Data on crystals with the Heusler structure: lattice parameter a and elastic constant C44

This table collects calculated lattice parameter a and elastic constant C44 for 13 crystals with the Heusler structure, obtained with PET-OMat-S as implemented in UPET.

```
crystal   a (Å)  C44 (GPa)
AgPd2Ge  6.3458        4.1
Li2TlPb  7.0511       15.6
GaCu2Au  6.1231       37.0
Li2AgSn  6.5250       39.4
LiAgPd2  6.2843       42.1
Ti2CrPt  6.1793       69.3
ScInNi2  6.2709       71.2
TiCu2Ag  6.1223       80.7
NiAg2Ru  6.2582       85.5
NbCo2Pt  6.0240       93.0
AlRu2W   6.1232      104.6
Ni2CuMo  5.8119      113.7
Ni2CuW   5.8119      122.5
```

For elastic constant C44, the extremes are Ni2CuW with 122.5 GPa and AgPd2Ge with 4.1 GPa. There is a tendency for the elastic constant C44 to be lower where the lattice parameter a is larger.

This does not hold for ScInNi2 and GaCu2Au. The lattice parameter a of ScInNi2 is larger (6.2709 Å against 6.1231 Å), while its elastic constant C44 is higher (71.2 GPa against 37.0 GPa). Split by whether they contain lithium, the crystals give mean values of elastic constant C44 of 32.4 GPa for the 3 that do and 78.2 GPa for those that do not.